We start from a table of 6 crystals of two elements. The columns give the effective electron mass and band gap, which were obtained from r2SCAN-L calculations run in VASP 6.6.1. The atomic positions and cell shapes were taken from a relaxation with HSE06+D3. Unlike the other columns, the mean atomic mass was not calculated with the method above but worked out from the formula.

| crystal | structure | electron mass (mₑ) | mean atomic mass (u) | band gap (eV) |
|---|---|---|---|---|
| SiS2 | CdI2 type | 0.41 | 31 | 1.65 |
| CO2 | Pbcn | 0.74 | 15 | 6.84 |
| CO2 | Pa-3 | 0.74 | 15 | 7.04 |
| Se2C | P4_2/mnm | 1.40 | 57 | 2.55 |
| CO2 | P4_2/mnm | 0.73 | 15 | 6.80 |
| CS2 | P4_2/mnm | 1.81 | 25 | 3.21 |

Reading down the effective electron mass column, CS2 has the largest value at 1.81 mₑ, and SiS2 has the smallest at 0.41 mₑ. The effective electron mass and the mean atomic mass do not seem to follow each other here in any clear way.